## Table of elastic constant C44, formation energy and shear modulus for crystals of three elements

This page collects the elastic constant C44, formation energy and shear modulus of 13 crystals of three elements, as calculated with PET-OMAD-S in UPET.

| crystal | structure | C44 (GPa) | formation energy (eV/atom) | shear modulus (GPa) |
|---|---|---|---|---|
| KLuS2 | R-3m | 27.6 | −1.7510 | 19.3 |
| ZnHgS2 | P6_3mc | 20.9 | −0.4739 | 22.9 |
| MgZnSe2 | P4/mmm | 35.7 | −0.8272 | 39.3 |
| Ga7As3N4 | R3m | 47.3 | −0.1500 | 42.2 |
| Al6RhIr | P-6m2 | 36.0 | −0.4972 | 45.3 |
| Sc2InN3 | P3m1 | 37.4 | −1.1563 | 45.8 |
| ScIn2N3 | P3m1 | 37.6 | −0.5801 | 46.8 |
| Ti3AlN4 | P3m1 | 76.0 | −1.4789 | 78.3 |
| Ti2TaRu3 | P4/mmm | 89.9 | −0.6146 | 89.5 |
| TiMoN2 | P4/mmm | 77.3 | −1.1028 | 116.1 |
| InMo6As | Pm-3 | 96.4 | 0.0264 | 117.2 |
| ZnSiN2 | R-3m | 60.7 | −0.5243 | 121.0 |
| Hf4VC5 | R-3m | 195.0 | −0.8753 | 176.6 |

InMo6As has the highest formation energy in the table, at 0.0264 eV/atom, while KLuS2 has the lowest formation energy, at −1.7510 eV/atom. The table shows no clear relationship between the shear modulus and the formation energy. TiMoN2 and InMo6As have almost the same shear modulus (116.1 GPa and 117.2 GPa), but their formation energy differs clearly: −1.1028 eV/atom against 0.0264 eV/atom.